## Elastic constant C13, Young's modulus and elastic constant C33 for a set of crystals of space group P4/mmm that contain oxygen

For 15 crystals of space group P4/mmm that contain oxygen, we calculated the elastic constant C13, Young's modulus and elastic constant C33 with PET-OMAD-S in UPET, and the results are collected in the table below. Only the mean atomic mass is derived from the formula, not from the calculations.

| crystal | mean atomic mass (u) | C13 (GPa) | Young's modulus (GPa) | C33 (GPa) |
|---|---|---|---|---|
| Mg3ZnO4 | 25.29 | 114.73 | 278.22 | 290.9 |
| Ba2VInO6 | 53.64 | 81.05 | 197.66 | 226.0 |
| Ba2TaInO6 | 66.64 | 78.96 | 207.71 | 223.6 |
| Sr2VInO6 | 43.70 | 78.93 | 180.69 | 276.4 |
| Ba2NbInO6 | 57.84 | 78.81 | 202.90 | 224.2 |
| BaSrZr2O6 | 50.34 | 74.91 | 224.58 | 314.2 |
| Sr2ScVO6 | 36.71 | 74.52 | 229.79 | 319.1 |
| Sr2ScTaO6 | 49.71 | 71.17 | 222.63 | 296.2 |
| Sr2ScAsO6 | 39.11 | 64.37 | 221.04 | 288.9 |
| Re3MoO12 | 52.91 | 47.30 | 327.10 | 626.8 |
| ReWO6 | 58.26 | 46.44 | 325.53 | 628.4 |
| SrAuO2 | 79.15 | 32.53 | 117.63 | 112.5 |
| SrAgO2 | 56.87 | 30.81 | 122.10 | 119.3 |
| WSO6 | 38.99 | 0.12 | 314.82 | 529.2 |
| WSeO6 | 44.85 | -10.79 | 287.89 | 457.3 |

Re3MoO12 shows the highest Young's modulus in the set, 327.10 GPa, and SrAuO2 the lowest, 117.63 GPa. With few exceptions, the elastic constant C33 is higher where the Young's modulus is higher. One departure from this trend involves Ba2TaInO6 and Sr2VInO6: although the Young's modulus of Ba2TaInO6 is higher (207.71 GPa versus 180.69 GPa), its elastic constant C33, 223.6 GPa, is lower than that of Sr2VInO6, 276.4 GPa. Separating the 3 crystals that contain tungsten from the rest gives mean Young's moduli of 309.41 GPa and 211.00 GPa, respectively.